Calculated density of states near the Fermi level and formation energy of crystals that contain tungsten

For this exercise I calculated the density of states near the Fermi level and formation energy of 15 crystals that contain tungsten with LDA, running SIESTA, and collected the results in the table below. Only the mean atomic mass is not a calculated result here. The formula determines it.

```
crystal      structure  mean atomic mass (u)  DOS within 0.2 eV of the Fermi level (states/eV per atom)  formation energy (eV/atom)
NbWO4             Cmmm                    57                                                       0.46                     −2.6566
HfTi2WSi4           Pm                    71                                                       0.54                     −0.6590
TiNbW2Si4         Pmm2                    78                                                       0.42                     −0.3066
WSeS              P3m1                    98                                                       0.35                     −0.8636
ReWSe2S2          P3m1                    99                                                       0.47                     −0.6119
WN           rock salt                    99                                                       0.62                     −0.3155
RuWN               R3m                   100                                                       0.46                     −0.3149
ZrHfW2N2          P4mm                   111                                                       0.70                     −0.9158
Au4WO4          I4/mmm                   115                                                       0.39                     −0.5162
NiW               Pmm2                   121                                                       0.88                      0.0563
TaV2W3            Cmmm                   139                                                       0.77                     −0.0658
WMo             P2_1/m                   140                                                       0.54                     −0.0042
Ta2RuW          P4/mmm                   162                                                       0.42                     −0.2869
HfW2       cubic Laves                   182                                                       0.44                     −0.1547
TaW6              C2/m                   183                                                       0.37                     −0.0594
```

Of all entries, NiW has the highest density of states near the Fermi level, at 0.88 states/eV per atom, and WSeS the lowest, at 0.35 states/eV per atom. I find no clear connection between density of states near the Fermi level and formation energy among these crystals.